Calculated shear modulus and Debye temperature of crystals of four elements

The table lists the shear modulus and Debye temperature of 16 crystals of four elements, as calculated with MACE-MPA-0 in MACE.

```
crystal              shear modulus (GPa)  elastic Debye temperature (K)
NaSrTa2O6 (Cmmm)                    82.7                            476
Sc3Ga4InO12 (C2/m)                  76.3                            565
Hg8Te3Se2S3 (Pm)                    13.3                            143
Mg3Zn4CdO8 (P3m1)                   36.1                            399
Zr4Zn3SnO12 (Im-3)                  64.5                            481
MgZrTa2O8 (P2)                      65.3                            445
HfWGeC (R3m)                        62.7                            303
NaLaRu2O6 (Amm2)                    57.0                            436
SnPbBi2O6 (R-3)                     30.3                            249
Zr6HfGeO16 (C2)                     37.0                            361
Cs5RbBr2O2 (I4/mmm)                 10.2                            156
CaLaPO (R-3m)                       31.3                            323
CoNiSi2Ge2 (R3m)                    49.3                            390
ZrNbNi4Si4 (Cmmm)                   82.2                            494
V3Al2MoN2 (P3m1)                    94.1                            588
MgGePN (P3m1)                       42.5                            453
```

Of the listed crystals, V3Al2MoN2 has the highest Debye temperature, at 588 K, and Hg8Te3Se2S3 the lowest, at 143 K. In general, the Debye temperature is higher where the shear modulus is higher. One exception is given by HfWGeC and Mg3Zn4CdO8, with values of shear modulus of 62.7 GPa and 36.1 GPa and values of Debye temperature of 303 K and 399 K. Here the crystal with the higher shear modulus, HfWGeC, has the lower Debye temperature.